# Calculated distance to the site's neighbours and change in volume per atom of point defects in crystals that contain scandium

Using the unnamed code at the r2SCAN+SOC level, we have calculated the distance to the site's neighbours and change in volume per atom of 10 point defects in crystals that contain scandium. The results are collected in the table below.

```
crystal   crystal structure                      defect  mean distance to neighbours (Å)  change in volume (%)
Sc2SeO2              I4/mmm  Cl-doped, cell of 25 atoms                           3.3363                −0.004
Sc                      fcc  Hf-doped, cell of 27 atoms                           3.2183                −0.678
Sc3InN                Pm-3m  Sn-doped, cell of 35 atoms                           3.1512                −0.130
ThSc3As4              Pm-3m                    6.25% Sn                           2.9343                 1.205
ScInPdPt              F-43m  Cd-doped, cell of 32 atoms                           2.8441                −0.148
ScS               rock salt  Se-doped, cell of 32 atoms                           2.7187                 0.976
Sc2AlSi2             P4/mbm  Ge-doped, cell of 30 atoms                           2.6590                 0.112
Sc7P3                P6_3mc  Nb-doped, cell of 40 atoms                           2.6541                −0.873
Sc3InN2            P6_3/mmc   C-doped, cell of 36 atoms                           2.2585                 0.894
Sc4C3                 I-43d  Ti-doped, cell of 56 atoms                           2.0660                −0.635
```

Across the table, the change in volume per atom spans from −0.873 % in Nb-doped Sc7P3 up to 1.205 % in ThSc3As4 with 6.25% Sn. The change in volume per atom and the distance to the site's neighbours do not appear to be related in any systematic way here.